### Calculated in-plane Young's modulus and mean nearest-neighbour distance of sheets that contain zirconium

This table covers 8 sheets that contain zirconium. For each, it gives the in-plane Young's modulus and mean nearest-neighbour distance, calculated with PBE in VASP.

```
crystal	in-plane Young's modulus (N/m)	mean nearest-neighbour distance (Å)
ZrBrN	130	2.36
ZrHf2S6	76	2.55
ZrS2	73	2.57
ZrSeS	66	2.62
ZrHfSnS6	62	2.57
ZrSe2	61	2.71
ZrSn2S6	54	2.59
ZrTe2	40	2.92
```

The in-plane Young's modulus is highest for ZrBrN, at 130 N/m, and lowest for ZrTe2, at 40 N/m. The mean nearest-neighbour distance largely runs against the in-plane Young's modulus. Crystals with a higher in-plane Young's modulus mostly show a smaller mean nearest-neighbour distance. An exception is ZrSeS. Its in-plane Young's modulus of 66 N/m is higher than the 62 N/m of ZrHfSnS6. Its mean nearest-neighbour distance of 2.62 Å is larger than the 2.57 Å of ZrHfSnS6.